**Results: lattice parameter a and density for crystals of space group P2_13 that contain gallium**

I used VASP with PBEsol to calculate the lattice parameter a and density of the 7 crystals of space group P2_13 that contain gallium in this table. The mean atomic mass column comes straight from the formula, not from the calculations.

```
crystal	a (Å)	mean atomic mass (u)	density (g/cm³)
MnGa	4.704	62.33	8.0
GaFe	4.650	62.78	8.3
GaMo	4.949	82.84	9.1
GaRh	4.805	86.32	10.3
GaPd	4.880	88.07	10.1
GaPt	4.904	132.40	14.9
GaAu	5.196	133.35	12.6
```

Sorting by mean atomic mass roughly sorts by lattice parameter a too, since higher mean atomic masses tend to come with larger lattice parameters a. An exception is GaPd: its mean atomic mass is higher than that of GaMo (88.07 u against 82.84 u), yet its lattice parameter a is smaller (4.880 Å against 4.949 Å). I get the largest lattice parameter a for GaAu, at 5.196 Å, and the smallest lattice parameter a for GaFe, at 4.650 Å.